## Exercise: density, band gap and lattice parameter a for a set of crystals of space group P4/nbm

Using the unnamed code with PBEsol, the density, band gap and lattice parameter a were calculated for each of 8 crystals of space group P4/nbm, and the table records the results.

| crystal | density (g/cm³) | band gap (eV) | a (Å) |
|---|---|---|---|
| SrAlGaS4 | 3.2 | 2.5 | 7.362 |
| SrAlGaSe4 | 4.6 | 1.7 | 7.669 |
| CsErS4 | 4.9 | 0.0 | 5.834 |
| ZrSiO4 | 5.2 | 3.4 | 5.070 |
| CsErSe4 | 6.0 | 0.0 | 6.134 |
| SrCaRu2O6 | 6.1 | 0.0 | 5.424 |
| PbSeS | 7.2 | 0.0 | 6.228 |
| NiPdB | 9.7 | 0.0 | 5.178 |

When the crystals were compared by band gap and by density, a larger band gap was mostly matched by a lower density. For ZrSiO4 compared with SrAlGaSe4, the tendency was reversed. The band gap was 3.4 eV against 1.7 eV, while the density was 5.2 g/cm³ against 4.6 g/cm³, so ZrSiO4 had the larger band gap and still the higher density. We split the table into the 3 crystals that contain strontium and the others. The mean density was 4.6 g/cm³ for the first group and 6.6 g/cm³ for the second.

The band gaps here came from PBEsol, which usually gives values below those measured.